For 9 films with (110) faces that contain selenium the table gives mean nearest-neighbour distance, electron affinity and minimum direct gap. The numbers were calculated with r2SCAN, run in VASP.

| crystal | crystal structure | film | mean nearest-neighbour distance (Å) | electron affinity (eV) | minimum direct gap (eV) |
|---|---|---|---|---|---|
| Na2Se(110) | antifluorite | 14.5 Å | 2.8873 | 2.25 | 2.6 |
| GaCuSe2(110) | I-42d | 4.0 Å | 2.3405 | 3.48 | 2.3 |
| InCuSe2(110) | I-42d | 4.1 Å | 2.4378 | 3.85 | 1.6 |
| GeSnSe2(110) | Cmc2_1 | 8.3 Å | 2.6044 | 3.83 | 1.0 |
| MgSe(110) | zinc blende | 4.2 Å | 2.4868 | 3.01 | 3.8 |
| Cd3TeSe2(110) | Cmc2_1 | 13.0 Å | 2.6477 | 4.21 | 1.6 |
| Li2Se(110) | antifluorite | 8.5 Å | 2.5234 | 1.72 | 3.8 |
| HgSe(110) | zinc blende | 13.0 Å | 2.6054 | 4.98 | 0.5 |
| SnSeS(110) | Imma | 10.6 Å | 2.5712 | 5.20 | 0.9 |

As the minimum direct gap goes up, the electron affinity mostly goes down. Cd3TeSe2(110) breaks this: its minimum direct gap is larger than that of GeSnSe2(110), 1.6 eV against 1.0 eV, yet its electron affinity is larger, 4.21 eV against 3.83 eV.